### Calculated band gap and formation energy of crystals that contain selenium

The data set covers 13 crystals that contain selenium. For each of them the band gap and formation energy were calculated in the unnamed code with PBE, and the results are listed in the table.

```
crystal,structure,band gap (eV),formation energy (eV/atom)
Zn6SnSe7,I4/mmm,0.000,-0.39
Pb4TeSeO2,P2/m,0.000,-0.59
Hg6Te2SeS3,P31m,0.000,-0.13
MgZn3Se4,R-3m,0.000,-0.60
CdHgTeSe,R3m,0.000,-0.36
NbVSe4,Pmma,0.000,-0.42
Nb2Se5,Cmmm,0.000,-0.40
Zn5Hg2Te6Se,Imm2,0.247,-0.39
Zn3CdSeS3,Amm2,1.013,-0.72
Mg2TeSe,P-6m2,1.173,-1.00
Ti3Se2O4,C2,1.392,-2.28
NaLuSeS,I4_1md,1.973,-1.68
K2ZnSiSe4,I-4,2.210,-0.88
```

Among the crystals listed, the highest formation energy belongs to Hg6Te2SeS3 (-0.13 eV/atom) and the lowest formation energy to Ti3Se2O4 (-2.28 eV/atom). As a rule, though not without exceptions, the crystals whose band gap is larger are those whose formation energy is lower. Set against MgZn3Se4, Zn5Hg2Te6Se breaks the pattern: with 0.247 eV its band gap is larger than the 0.000 eV of MgZn3Se4, but with -0.39 eV/atom its formation energy is higher than the -0.60 eV/atom of MgZn3Se4. The 3 crystals that contain mercury have a mean formation energy of -0.29 eV/atom, compared with -0.90 eV/atom for the rest.